Calculated net spin moments per atom of crystals that contain manganese

We calculated the net spin moments per atom for 18 crystals that contain manganese and collected the results in the table below. The method was optB88-vdW, and the program was SIESTA. As a first step, done beforehand, the crystal structures had been relaxed with PBE. Note for beginners: the mean atomic mass was obtained from the chemical formula alone, not from the calculations.

```
crystal,structure,mean atomic mass (u),net moment per atom (μB)
Mn3CrO8,C2/m,29,0.088
Mn3NiTe4,C2/m,92,0.424
MnHg2ReO6,Fm-3m,74,0.398
MnFePd9Pt,P3m1,105,0.830
Mn3FeSi4,R3,42,0.339
Mn3CrTe4,C2/m,91,0.112
MnFeNi9Pt,P3m1,70,0.988
MnNiGe,Pnma,62,0.992
MnRu,Cmmm,78,1.523
Mn3FeTe4,C2/m,91,0.133
MnCo2Pd,P4mm,70,1.708
MgMnRh4O8,F-43m,44,0.357
MnFeCo9Pt,P3m1,70,1.678
MnAl9CdMo,P-6m2,42,0.091
MnHgO3,cubic perovskite,61,0.598
Mn3CoTe4,C2/m,92,0.332
MnFe7,Cmmm,56,2.007
MnCo2Pt,P4mm,92,1.659
```

We looked for a trend between the mean atomic mass and the net spin moment per atom and did not find one in this table. Mn3FeTe4 and MnCo2Pt had nearly the same mean atomic mass (91 u and 92 u), but their net spin moment per atom differed clearly: 0.133 μB against 1.659 μB.

Looking down the net spin moment per atom column, we found the largest value for MnFe7 (2.007 μB) and the smallest for Mn3CrO8 (0.088 μB). It was also useful to average by group. For the 4 crystals that contain cobalt, the mean net spin moment per atom came to 1.344 μB, compared with 0.634 μB for the remaining crystals.